**Elastic constant C44 and Debye temperature of crystals of space group R-3m that contain palladium**

Below are elastic constant C44 and Debye temperature of 7 crystals of space group R-3m that contain palladium. We calculated them with SevenNet 0.13.0 at the SevenNet-0 level.

```
crystal   C44 (GPa)  elastic Debye temperature (K)
In2Pd3Ge          9                            163
NaPd4Sb2         10                            155
FePd             46                            312
CoNi3Pd4         45                            317
Co3NiPd4         53                            335
AlPd             45                            300
Pd3GePb2          6                            136
```

- The highest Debye temperature in the table belongs to Co3NiPd4, at 335 K. The lowest belongs to Pd3GePb2, at 136 K.
- Crystals with a higher Debye temperature mostly have a higher elastic constant C44 as well.
- In2Pd3Ge breaks the pattern when set beside NaPd4Sb2. Its Debye temperature is higher (163 K against 155 K). Its elastic constant C44, however, is lower (9 GPa against 10 GPa).